Calculated minimum direct gaps for crystals that contain chlorine

For 8 crystals that contain chlorine, we calculated the minimum direct gaps with PBE+D3, using Quantum ESPRESSO, and collect the results here. Before these calculations, the crystal structures were relaxed with r2SCAN+D3(BJ). The mean atomic mass is not a calculated result but follows from the formula.

```
crystal	minimum direct gap (eV)	mean atomic mass (u)
CuBiSCl2 (Cmcm)	0.614	75.1
LiBiSCl2 (Cmcm)	2.449	63.8
Zn3Bi2S2Cl8 (C2/m)	2.838	64.1
Cd3Bi2S2Cl8 (C2/m)	2.805	73.5
AgBiSCl2 (Cmcm)	1.053	84.0
Hg3Bi2S2Cl8 (C2/m)	3.050	91.2
Mg3Bi2S2Cl8 (C2/m)	2.079	55.9
CdCl2 (P-4m2)	2.954	61.1
```

No clear link between mean atomic mass and minimum direct gap appears in these data.